This table lists 9 single layers with their mean nearest-neighbour distance and band gap. All values were calculated with PBE+D3(BJ) in VASP.

\begin{tabular}{lrr}
\hline
crystal & mean nearest-neighbour distance (Å) & band gap (eV) \\
\hline
CdF2 & 2.2812 & 3.837 \\
LiBiCl4 & 2.6383 & 2.924 \\
PbI2 & 3.2452 & 2.588 \\
TiPI & 2.5659 & 0.829 \\
Pt2TeSe2S & 2.5274 & 0.191 \\
TiVMo2Te8 & 2.7153 & 0.000 \\
HfPtTe2Se2 & 2.6076 & 0.000 \\
InP & 2.6788 & 0.000 \\
Ta2PdSe3S3 & 2.4489 & 0.000 \\
\hline
\end{tabular}

Of all entries, PbI2 has the largest mean nearest-neighbour distance (3.2452 Å) and CdF2 the smallest (2.2812 Å). Knowing the mean nearest-neighbour distance of a crystal here says little about its band gap. LiBiCl4 and HfPtTe2Se2 have nearly the same mean nearest-neighbour distance (2.6383 Å and 2.6076 Å) but clearly different band gap: 2.924 eV against 0.000 eV.